The 11 crystals that contain barium in the table are listed with their band gaps. These were obtained from calculations with LAK in VASP. Before these calculations, the structures were relaxed with r2SCAN. The mean atomic mass is not a calculated result. It follows from the formula.

| crystal | structure | band gap (eV) | mean atomic mass (u) |
|---|---|---|---|
| BaPtPb | P2_13 | 0.00 | 180 |
| BaHgGeSe4 | Ama2 | 1.82 | 104 |
| BaAg5 | P6/mmm | 0.00 | 113 |
| BaSn2PbO6 | P4/mmm | 2.23 | 68 |
| BaCSNCl | P2_1/m | 4.62 | 46 |
| Ba2LaCu3O7 | Pmmm | 0.00 | 55 |
| BaCaNb2O6 | P4/mmm | 0.00 | 46 |
| BaSrHf2O6 | Imm2 | 4.67 | 68 |
| BaCaZr2O6 | Amm2 | 4.05 | 46 |
| Ba2TlPCl2 | P-6m2 | 0.73 | 97 |
| BaSrTiNbO6 | Pmmm | 0.00 | 46 |

Between the mean atomic mass and the band gap there is no clear relation in this data.